Summary of band gap, ionisation energy and electron affinity in films that contain chlorine

This table covers 18 films that contain chlorine. Their band gap, ionisation energy and electron affinity were calculated in GPAW at the HSE06@PBE level. Prior to these calculations, each structure was relaxed using PBEsol.

```json
[
  {"crystal": "SrClF(11-20)", "crystal structure": "P6_3/mmc", "film": "4.1 Å", "band gap (eV)": 7.20, "ionisation energy (eV)": 8.831, "electron affinity (eV)": 1.628},
  {"crystal": "Ca3Mg2Cl10(001)", "crystal structure": "–", "film": "10 Å, Mg at the surface", "band gap (eV)": 6.39, "ionisation energy (eV)": 8.525, "electron affinity (eV)": 2.132},
  {"crystal": "Na3Li2Cl5(001)", "crystal structure": "–", "film": "14 Å, Li at the surface", "band gap (eV)": 6.26, "ionisation energy (eV)": 8.159, "electron affinity (eV)": 1.898},
  {"crystal": "PbCl2(010)", "crystal structure": "Pnma", "film": "4.5 Å", "band gap (eV)": 4.13, "ionisation energy (eV)": 7.830, "electron affinity (eV)": 3.695},
  {"crystal": "CaCl2(001)", "crystal structure": "–", "film": "10 Å, Ca at the surface", "band gap (eV)": 6.38, "ionisation energy (eV)": 7.795, "electron affinity (eV)": 1.411},
  {"crystal": "Mg3H2Cl2F2(100)", "crystal structure": "–", "film": "7 Å, F at the surface", "band gap (eV)": 5.95, "ionisation energy (eV)": 7.579, "electron affinity (eV)": 1.628},
  {"crystal": "LiCl(110)", "crystal structure": "rock salt", "film": "5.4 Å", "band gap (eV)": 5.86, "ionisation energy (eV)": 7.330, "electron affinity (eV)": 1.473},
  {"crystal": "KTlCl2(10-10)", "crystal structure": "P-3m1", "film": "7.5 Å", "band gap (eV)": 4.64, "ionisation energy (eV)": 6.793, "electron affinity (eV)": 2.150},
  {"crystal": "AgCl(10-10)", "crystal structure": "wurtzite", "film": "3.6 Å", "band gap (eV)": 3.30, "ionisation energy (eV)": 6.638, "electron affinity (eV)": 3.337},
  {"crystal": "RbGeCl3(100)", "crystal structure": "P2_1/m", "film": "16.4 Å", "band gap (eV)": 4.67, "ionisation energy (eV)": 6.464, "electron affinity (eV)": 1.794},
  {"crystal": "Cs5RbCl6(10-10)", "crystal structure": "P-3m1", "film": "8.4 Å", "band gap (eV)": 4.66, "ionisation energy (eV)": 6.378, "electron affinity (eV)": 1.714},
  {"crystal": "LiAgCl2(110)", "crystal structure": "P4/mmm", "film": "10.7 Å", "band gap (eV)": 2.97, "ionisation energy (eV)": 6.197, "electron affinity (eV)": 3.229},
  {"crystal": "AgBi2S3Cl(010)", "crystal structure": "P2_1/m", "film": "6.0 Å", "band gap (eV)": 1.90, "ionisation energy (eV)": 6.090, "electron affinity (eV)": 4.186},
  {"crystal": "Li2HCl(11-20)", "crystal structure": "R-3m", "film": "8.3 Å", "band gap (eV)": 4.60, "ionisation energy (eV)": 6.017, "electron affinity (eV)": 1.421},
  {"crystal": "BaHCl(100)", "crystal structure": "P4/nmm", "film": "10.9 Å", "band gap (eV)": 4.40, "ionisation energy (eV)": 5.352, "electron affinity (eV)": 0.948},
  {"crystal": "Li3AgPCl(11-20)", "crystal structure": "R3m", "film": "14.2 Å", "band gap (eV)": 2.31, "ionisation energy (eV)": 4.918, "electron affinity (eV)": 2.607},
  {"crystal": "Rb4HCl3(110)", "crystal structure": "P4/mmm", "film": "9.7 Å", "band gap (eV)": 3.79, "ionisation energy (eV)": 4.589, "electron affinity (eV)": 0.800},
  {"crystal": "Ca2SbCl(11-20)", "crystal structure": "P3m1", "film": "6.9 Å", "band gap (eV)": 1.65, "ionisation energy (eV)": 4.183, "electron affinity (eV)": 2.533}
]
```

As the band gap rises, the ionisation energy mostly rises too, though not in every case. RbGeCl3(100) runs against this trend: its band gap is larger than that of PbCl2(010) (4.67 eV against 4.13 eV), yet its ionisation energy, at 6.464 eV, is lower than the 7.830 eV of PbCl2(010). The highest ionisation energy in the table belongs to SrClF(11-20) (8.831 eV), the lowest to Ca2SbCl(11-20) (4.183 eV).